Films with (001) faces that contain indium: mean nearest-neighbour distance and surface energy

For 13 films with (001) faces that contain indium, I calculated the mean nearest-neighbour distance and surface energy with PET-MAD-S 1.6 in UPET 0.3.1. The results are in the table below.

| crystal | crystal structure | film | mean nearest-neighbour distance (Å) | surface energy (J/m²) |
|---|---|---|---|---|
| InN(001) | rock salt | 4.6 Å | 2.299 | 0.95 |
| In(001) | fcc | 16.4 Å | 3.316 | 0.38 |
| AlIn6(001) | C2/m | 9.4 Å | 3.079 | 0.40 |
| InAs(001) | rock salt | 11.3 Å | 2.775 | 0.40 |
| In2MoO6(001) | P4_2/mnm | 14.4 Å | 1.959 | 1.44 |
| Sc2InN3(001) | Immm | 4.8 Å | 2.233 | 3.26 |
| InAu3Sb2(001) | I4/mmm | 8.6 Å | 2.772 | 0.21 |
| InCl(001) | Cmcm | 9.0 Å | 2.819 | 0.15 |
| YInN2(001) | I4_1/amd | 4.6 Å | 2.273 | 1.08 |
| GaInS3(001) | C2/m | 14.0 Å | 2.346 | 0.81 |
| GaInO3(001) | C2/m | 11.8 Å | 1.888 | 1.58 |
| ScInN2(001) | I4_1/amd | 6.8 Å | 2.215 | 1.15 |
| Ca3In2As4(001) | Pnnm | 4.3 Å | 2.693 | 0.79 |

The mean nearest-neighbour distance and the surface energy tend to move in opposite directions: crystals with a larger mean nearest-neighbour distance mostly show a lower surface energy. An exception can be seen in AlIn6(001), whose mean nearest-neighbour distance (3.079 Å) is larger than that of InAu3Sb2(001) (2.772 Å), while its surface energy (0.40 J/m²) is higher than that of InAu3Sb2(001) (0.21 J/m²). Although the mean nearest-neighbour distance of Sc2InN3(001) and that of ScInN2(001) are almost equal, at 2.233 Å and 2.215 Å, their surface energy differs clearly: 3.26 J/m² against 1.15 J/m².